Results for crystals of three elements: mean nearest-neighbour distance, elastic constant C11, effective electron mass and birefringence

The table below holds the mean nearest-neighbour distance, elastic constant C11, effective electron mass and birefringence of 12 crystals of three elements. All values were calculated with PBE in VASP.

| crystal | mean nearest-neighbour distance (Å) | C11 (GPa) | electron mass (mₑ) | birefringence, extraordinary less ordinary index |
|---|---|---|---|---|
| MgSnO3 (R-3) | 2.064 | 272.31 | 0.28 | -0.10 |
| ScGa2N3 (P6_3mc) | 1.994 | 265.34 | 0.21 | -0.03 |
| TiNiSi (half-Heusler) | 2.414 | 261.45 | 0.89 | 0.00 |
| Mg4HfN4 (P-43m) | 2.118 | 236.25 | 0.35 | 0.00 |
| Ca3PbF8 (Pm-3m) | 2.426 | 136.46 | 1.11 | 0.00 |
| Li6CdO4 (P4_2/nmc) | 1.963 | 125.56 | 0.53 | -0.06 |
| SrCdF4 (P4/mmm) | 2.433 | 117.29 | 0.51 | -0.01 |
| Li4BrCl3 (R-3m) | 2.608 | 58.17 | 0.45 | -0.01 |
| Ba3CaCl8 (Pm-3m) | 3.049 | 57.88 | 0.59 | 0.00 |
| Na4BrCl3 (I4/mmm) | 2.851 | 45.95 | 0.38 | 0.00 |
| ZnSiCl6 (R-3) | 2.278 | 44.49 | 0.53 | 0.09 |
| Cs2IBr (P4/mmm) | 3.896 | 23.90 | 0.31 | 0.01 |

On the whole, the mean nearest-neighbour distance falls as the elastic constant C11 rises, though not in every case. An exception is TiNiSi: its elastic constant C11 is higher than that of Li6CdO4 (261.45 GPa against 125.56 GPa), yet its mean nearest-neighbour distance is larger (2.414 Å against 1.963 Å). The 4 crystals that contain chlorine have a mean elastic constant C11 of 51.62 GPa, the others one of 179.82 GPa.